Results for sheets that contain oxygen: ionisation energy, electron affinity and minimum direct gap

Listed are 6 sheets that contain oxygen with their ionisation energy, electron affinity and minimum direct gap, each calculated with LDA in CP2K. Structural relaxation had been carried out separately, with rev-vdW-DF2.

```
crystal            form  ionisation energy (eV)  electron affinity (eV)  minimum direct gap (eV)
Tl4O3      single layer                     4.9                    3.88                    1.168
TiGeO3         2 layers                     5.5                    4.08                    1.708
AgPb4ClO4      2 layers                     5.6                    3.34                    2.350
PbSeO3         2 layers                     6.1                    3.11                    3.080
V2PbO6     single layer                     7.8                    5.61                    2.202
MoO3           2 layers                     8.7                    7.14                    2.475
```

In the table, the largest minimum direct gap belongs to PbSeO3 (3.080 eV) and the smallest minimum direct gap to Tl4O3 (1.168 eV). As a tendency, crystals whose minimum direct gap is larger also have a higher ionisation energy. The tendency does not hold for AgPb4ClO4 and V2PbO6: the minimum direct gap of AgPb4ClO4 is larger (2.350 eV against 2.202 eV), but its ionisation energy, 5.6 eV, is lower than that of V2PbO6, 7.8 eV. Averaged over the 3 crystals that contain lead, the minimum direct gap is 2.544 eV, against 1.784 eV for the rest.